For 11 crystals of space group P-43m, we calculated the band gap, mean nearest-neighbour distance and density with PBE, using Quantum ESPRESSO 7.5, and the results are collected in the table below.

```
crystal,band gap (eV),mean nearest-neighbour distance (Å),density (g/cm³)
Zn4SO3,0.45,2.063,5.073
SiGe3C4,1.77,1.940,5.194
Ga3InAs4,0.00,2.523,5.147
Si3C5,1.39,1.745,3.231
Hg4Se3S,0.00,2.652,7.473
Ga3InSb4,0.00,2.723,5.335
Cu4SO,1.17,1.911,5.119
Li4ZnCd3As4,0.00,2.673,4.964
Ge3Sn5,0.00,2.723,5.341
Cd4Se3S,0.57,2.625,5.167
Ga3InP4,1.04,2.419,4.188
```

In general, the band gap is smaller where the mean nearest-neighbour distance is larger, although the trend is not strict. Compare SiGe3C4 with Si3C5. The mean nearest-neighbour distance is larger for SiGe3C4 (1.940 Å against 1.745 Å), but the band gap of SiGe3C4 is larger (1.77 eV against 1.39 eV). The mean nearest-neighbour distance grows steadily along Ga3InP4 2.419 Å, Ga3InAs4 2.523 Å, Ga3InSb4 2.723 Å, in which only one element changes, each time to the next member down its group. Calculations with PBE generally yield slightly larger volumes than measurement, and correspondingly slightly lower densities.